Calculated net spin moment per atom and density of states near the Fermi level of films with (110) faces

The following table collects net spin moment per atom and density of states near the Fermi level for 8 films with (110) faces. These are calculated values, obtained with PW91 using FLEUR. Before these calculations, the structures had been relaxed with another method, PBE.

```json
[
  {"crystal": "MnZnPd2(110)", "crystal structure": "Pmmm", "film": "9.0 Å", "net moment per atom (μB)": 1.106, "DOS within 0.2 eV of the Fermi level (states/eV per atom)": 0.4},
  {"crystal": "MnNi(110)", "crystal structure": "P4/mmm", "film": "10.4 Å", "net moment per atom (μB)": 2.192, "DOS within 0.2 eV of the Fermi level (states/eV per atom)": 0.6},
  {"crystal": "AlFeRh2(110)", "crystal structure": "–", "film": "8 Å, Fe at the surface", "net moment per atom (μB)": 0.957, "DOS within 0.2 eV of the Fermi level (states/eV per atom)": 0.7},
  {"crystal": "MnInNi2(110)", "crystal structure": "Heusler", "film": "4.3 Å", "net moment per atom (μB)": 1.145, "DOS within 0.2 eV of the Fermi level (states/eV per atom)": 0.7},
  {"crystal": "Al2Fe3Ni5(110)", "crystal structure": "–", "film": "9 Å, Al at the surface", "net moment per atom (μB)": 0.944, "DOS within 0.2 eV of the Fermi level (states/eV per atom)": 0.8},
  {"crystal": "Mn2Fe3Ni5(110)", "crystal structure": "–", "film": "9 Å, Mn at the surface", "net moment per atom (μB)": 1.878, "DOS within 0.2 eV of the Fermi level (states/eV per atom)": 0.8},
  {"crystal": "FeNi(110)", "crystal structure": "–", "film": "9 Å, Fe at the surface", "net moment per atom (μB)": 1.685, "DOS within 0.2 eV of the Fermi level (states/eV per atom)": 0.9},
  {"crystal": "Fe3Si(110)", "crystal structure": "Fm-3m", "film": "7.9 Å", "net moment per atom (μB)": 1.478, "DOS within 0.2 eV of the Fermi level (states/eV per atom)": 0.9}
]
```

The mean density of states near the Fermi level is 0.8 states/eV per atom for the 5 crystals that contain iron, and 0.6 states/eV per atom for those that do not. If we compare the net spin moment per atom with the density of states near the Fermi level, no clear pattern appears in this set of crystals.